# Point defects in crystals that contain phosphorus compared by maximum atomic spin moment and distance to the site's neighbours

Below are 6 point defects in crystals that contain phosphorus. For each, the table gives maximum atomic spin moment and distance to the site's neighbours, calculated with HISS in the unnamed plane-wave code.

```
crystal     crystal structure                             defect  max. spin moment of an atom (μB)  mean distance to neighbours (Å)
Ga7SbAs3P3               Imm2         Fe-doped, cell of 28 atoms                              3.88                           2.4234
AlGaPN                 Pmn2_1                           12.5% Mn                              3.87                           2.0196
CdSiP2                  I-42d         Fe-doped, cell of 40 atoms                              3.57                           2.4492
Mg2InPN4               Pmn2_1         Hg-doped, cell of 64 atoms                              0.51                           2.3061
MgSnAsP            I2_12_12_1         Ge-doped, cell of 32 atoms                              0.35                           2.6579
MgPSe3                      –  Bi-doped, sheet, cell of 40 atoms                              0.28                           2.5718
```

The largest maximum atomic spin moment belongs to Fe-doped Ga7SbAs3P3 (3.88 μB). The smallest maximum atomic spin moment belongs to Bi-doped MgPSe3 (0.28 μB). Crystals with a larger distance to the site's neighbours mostly have a smaller maximum atomic spin moment. The trend is not strict. Take Fe-doped Ga7SbAs3P3 and AlGaPN with 12.5% Mn. Fe-doped Ga7SbAs3P3 has the larger distance to the site's neighbours, 2.4234 Å against 2.0196 Å. But its maximum atomic spin moment is larger, 3.88 μB against 3.87 μB. The 3 crystals that contain magnesium have a mean maximum atomic spin moment of 0.38 μB. The others average 3.77 μB.